For 10 crystals of space group P4/mmm, we calculated the density of states near the Fermi level and elastic constant C13 with HSE06, using the unnamed code, and collect the results in the following table.

```json
[
  {"crystal": "V3Mo", "DOS within 0.2 eV of the Fermi level (states/eV per atom)": 1.128, "C13 (GPa)": 231.2},
  {"crystal": "NbRhIr2", "DOS within 0.2 eV of the Fermi level (states/eV per atom)": 0.274, "C13 (GPa)": 228.9},
  {"crystal": "Rh2WMo", "DOS within 0.2 eV of the Fermi level (states/eV per atom)": 0.394, "C13 (GPa)": 200.9},
  {"crystal": "NbCo2Rh", "DOS within 0.2 eV of the Fermi level (states/eV per atom)": 0.368, "C13 (GPa)": 181.2},
  {"crystal": "TaNb2Mo3", "DOS within 0.2 eV of the Fermi level (states/eV per atom)": 0.583, "C13 (GPa)": 154.1},
  {"crystal": "AlCu2W", "DOS within 0.2 eV of the Fermi level (states/eV per atom)": 0.190, "C13 (GPa)": 150.6},
  {"crystal": "Al3Rh2Ru", "DOS within 0.2 eV of the Fermi level (states/eV per atom)": 0.175, "C13 (GPa)": 128.2},
  {"crystal": "NbZnAu6", "DOS within 0.2 eV of the Fermi level (states/eV per atom)": 0.318, "C13 (GPa)": 124.3},
  {"crystal": "Ti2AlMo", "DOS within 0.2 eV of the Fermi level (states/eV per atom)": 0.423, "C13 (GPa)": 94.9},
  {"crystal": "In2Co", "DOS within 0.2 eV of the Fermi level (states/eV per atom)": 0.427, "C13 (GPa)": 59.6}
]
```

The density of states near the Fermi level ranges from 0.175 states/eV per atom for Al3Rh2Ru to 1.128 states/eV per atom for V3Mo. We find no clear connection between the elastic constant C13 and the density of states near the Fermi level for these crystals.